### Table of surface energy and work function for films with (10-10) faces

This entry records surface energy and work function of 9 films with (10-10) faces. The values were calculated with PBEsol, using the unnamed code.

| crystal | crystal structure | film | surface energy (J/m²) | work function (eV) |
|---|---|---|---|---|
| PtTe(10-10) | NiAs type | 14.6 Å | 0.52 | 4.684 |
| Mn2P(10-10) | P-62m | 15.6 Å | 2.37 | 4.421 |
| ZrO(10-10) | P-62m | 12.1 Å | 2.38 | 3.596 |
| Zn2Al7(10-10) | P-31m | 8.5 Å | 1.01 | 3.933 |
| TaNbC2(10-10) | P-3m1 | 13.5 Å | 2.25 | 4.661 |
| Bi2Se(10-10) | P-3m1 | 7.2 Å | 0.43 | 3.948 |
| MnFe2(10-10) | P-3m1 | 6.8 Å | 3.18 | 4.179 |
| Cu3AuSn4(10-10) | P-3m1 | 10.8 Å | 0.89 | 4.392 |
| Zn5Au(10-10) | P-62m | 12.4 Å | 1.09 | 3.927 |

In work function, the table spanned 3.596 eV (ZrO(10-10)) to 4.684 eV (PtTe(10-10)). Sorting by surface energy gave no clear order in work function.